This table holds maximum gap near the Fermi level and change in volume per atom for 12 point defects in crystals that contain zinc, all calculated in VASP at the PBEsol level.

```
crystal      crystal structure                                         defect  max. gap near the Fermi level (eV)  change in volume (%)
Mg4ZnO5                   Immm                     Cd-doped, cell of 50 atoms                                2.97                 1.657
Zn5CdS6                    R3m                                          5% Al                                1.66                 0.799
MgZn2Cd2Te5               Imm2                                         10% As                                0.94                -2.520
Ba2ZnSb2                  Ibam                     Cd-doped, cell of 30 atoms                                0.25                 1.064
InGaZnO4                   R3m                     Bi-doped, cell of 28 atoms                                1.11                 5.489
ZnSiAs2                  I-42d                                       12.5% Ga                                1.06                 0.466
Mg6ZnO7                   R-3m                                        4.76% N                                2.79                 0.721
Zn2SiSnO6               P2_1/c                     Al-doped, cell of 40 atoms                                2.22                 1.137
ZnBeO2                   I-42d                     Bi-doped, cell of 32 atoms                                1.70                 5.112
ZnSnO3                     R-3                                         25% In                                0.93                 4.558
ZnPbO2                  P4/nmm  25% Al, +2% biaxial strain in the (001) plane                                0.21                 1.222
ZnCu2GeS4                I-42m                     In-doped, cell of 40 atoms                                0.45                 1.284
```

In this set, maximum gap near the Fermi level does not follow change in volume per atom in any clear way. At the top of the change in volume per atom range is Bi-doped InGaZnO4 with 5.489 %. At the bottom is MgZn2Cd2Te5 with 10% As with -2.520 %.